Formation energy, elastic constant C12 and Young's modulus for a set of crystals that contain cobalt

Using MACE-MPA-0 as implemented in MACE, the formation energy, elastic constant C12 and Young's modulus of 9 crystals that contain cobalt were calculated. The results are shown below.

\begin{tabular}{lrrr}
\hline
crystal & formation energy (eV/atom) & C12 (GPa) & Young's modulus (GPa) \\
\hline
Al2CoRu (P4mm) & -0.6282 & 119.4 & 287 \\
TiAlFeCo (F-43m) & -0.5440 & 128.6 & 280 \\
Co3RuSi3Ge (R3) & -0.5078 & 131.3 & 283 \\
CoPdRu2Si8 (R3m) & -0.3030 & 135.0 & 32 \\
Hf2Co4SiGe (P4/mmm) & -0.3751 & 136.2 & 190 \\
Mn2CoNi (P4/mmm) & -0.0540 & 142.9 & 212 \\
TiNbVCo9 (P4mm) & -0.1984 & 161.7 & 267 \\
Co8Ag3Ir3 (P3m1) & 0.2228 & 164.4 & 199 \\
Co2RhRu (R-3m) & 0.1461 & 170.0 & 324 \\
\hline
\end{tabular}

Crystals with a higher elastic constant C12 mostly also have a higher formation energy. Not every pair follows the pattern. For Hf2Co4SiGe and CoPdRu2Si8, the elastic constants C12 are 136.2 GPa and 135.0 GPa, so Hf2Co4SiGe has the higher elastic constant C12, yet the formation energies are -0.3751 eV/atom and -0.3030 eV/atom, and the formation energy of Hf2Co4SiGe is the lower one. The elastic constant C12 ranges from 119.4 GPa for Al2CoRu to 170.0 GPa for Co2RhRu.